Notes on distance to the site's neighbours and density of states near the Fermi level of point defects in crystals that contain thorium

For 11 point defects in crystals that contain thorium I calculated the distance to the site's neighbours and density of states near the Fermi level with r2SCAN, using the unnamed code. The results are in the table.

```
crystal   crystal structure                                                               defect  mean distance to neighbours (Å)  DOS within 0.4 eV of the Fermi level (states/eV per atom)
ThCr2B6                Immm                                                              8.33% F                            2.088                                                       0.43
ThOs2B2                Fddd                                                             12.5% Ir                            2.152                                                       0.34
ThCoSi3                I4mm                                           Ga-doped, cell of 25 atoms                            2.368                                                       0.35
ThRu2Ge2             I4/mmm                                           As-doped, cell of 25 atoms                            2.470                                                       0.42
ThCu2                P6/mmm                                                             8.33% Co                            2.545                                                       0.69
ThTc2Si2             I4/mmm  Sn-doped, +1.6% biaxial strain in the (001) plane, cell of 25 atoms                            2.646                                                       0.85
Th2Zn                I4/mcm                                                             12.5% Cd                            2.802                                                       1.04
ThN               rock salt                                           Br-doped, cell of 32 atoms                            2.807                                                       0.42
ThFe2           cubic Laves                                                             12.5% Hf                            3.065                                                       1.08
ThSi2              I4_1/amd                                                               10% La                            3.188                                                       0.62
Th5Bi3             P6_3/mcm                                                             8.33% Sn                            3.450                                                       1.08
```

As a rule in this table, a larger distance to the site's neighbours goes together with a higher density of states near the Fermi level. One pair that does not fit is Br-doped ThN (distance to the site's neighbours 2.807 Å, density of states near the Fermi level 0.42 states/eV per atom) and ThCu2 with 8.33% Co (distance to the site's neighbours 2.545 Å, density of states near the Fermi level 0.69 states/eV per atom). The distance to the site's neighbours of Br-doped ThN is larger, and still its density of states near the Fermi level is lower. Similar distance to the site's neighbours does not mean similar density of states near the Fermi level here: Th2Zn with 12.5% Cd (2.802 Å, 1.04 states/eV per atom) and Br-doped ThN (2.807 Å, 0.42 states/eV per atom).